Crystals of space group Cm: formation energy, mean nearest-neighbour distance and density

We ran PBE calculations in VASP 6.6.1 on 12 crystals of space group Cm, and what you see in the table are the resulting formation energy, mean nearest-neighbour distance and density. Keep in mind that the mean atomic mass comes from the formula, not from the calculations.

```
crystal,mean atomic mass (u),formation energy (eV/atom),mean nearest-neighbour distance (Å),density (g/cm³)
Bi4Sb4Te3Se3,138.8,-0.169,2.971,7.061
GaIn5As6,91.1,-0.252,2.600,5.290
Zn5Te3Se2,86.8,-0.547,2.545,5.328
AlIn3As4,83.9,-0.294,2.578,4.982
Zr2Hf4C3N3,81.2,-1.425,2.274,10.960
Al4GaSb5,78.6,-0.164,2.696,4.322
ZrHfC2,73.4,-0.967,2.330,9.524
HfSi5Ge6,62.9,0.163,2.439,4.508
LiPSe2,49.0,-0.499,2.370,3.901
Si4Sn,46.2,0.093,2.409,3.326
Co2NiRuSi8,41.9,-0.401,2.328,5.149
Si5GeSnC3,36.8,0.243,2.025,4.173
```

- Among these crystals, Si5GeSnC3 has the highest formation energy, 0.243 eV/atom, while Zr2Hf4C3N3 has the lowest, −1.425 eV/atom.
- There's a tendency here in the other direction. Where the density is higher, the formation energy is usually lower.
- Not every crystal fits, though. Bi4Sb4Te3Se3 has a density of 7.061 g/cm³ against 3.901 g/cm³ for LiPSe2, but its formation energy, at −0.169 eV/atom, is higher than the −0.499 eV/atom of LiPSe2.
- We can write down one more exception with Si5GeSnC3 and Si4Sn. The density is higher for Si5GeSnC3, 4.173 g/cm³ compared with 3.326 g/cm³ for Si4Sn. For formation energy, though, the value of Si5GeSnC3, 0.243 eV/atom, is higher than the value of Si4Sn, 0.093 eV/atom.
- For the formation energy, the 4 crystals that contain silicon give a mean of 0.024 eV/atom, and all the others a mean of −0.540 eV/atom.